## Data set on crystals that contain chromium, with net spin moments per atom

HSEsol calculations in VASP gave the net spin moments per atom listed here for 11 crystals that contain chromium. The structures used here came from an earlier relaxation with PBE. The mean atomic mass came from the formula, not from the calculations.

| crystal | structure | mean atomic mass (u) | net moment per atom (μB) |
|---|---|---|---|
| LiCrAsBr | P3m1 | 53.44 | 0.75 |
| CrN | rock salt | 33.00 | 1.49 |
| CsCrAs2Te7 | C2 | 111.63 | 0.27 |
| ZrCrAgTe4 | P2/m | 108.78 | 0.42 |
| CsCrP2Te7 | C2 | 103.64 | 0.27 |
| CsCrP2Se7 | C2 | 72.70 | 0.27 |
| CrSi2 | fluorite | 36.06 | 1.14 |
| Ba2HfCrO6 | P4/mmm | 60.11 | 0.20 |
| ZnCr2S4 | spinel | 42.52 | 0.86 |
| CsCrAsPTe7 | P1 | 107.64 | 0.27 |
| Cr2F5 | C2/c | 28.43 | 1.00 |

On the whole, a higher mean atomic mass went with a smaller net spin moment per atom in this table. The comparison of ZrCrAgTe4 with Ba2HfCrO6 ran the other way. With 108.78 u against 60.11 u, ZrCrAgTe4 had the higher mean atomic mass, yet its net spin moment per atom of 0.42 μB was larger than the 0.20 μB of Ba2HfCrO6.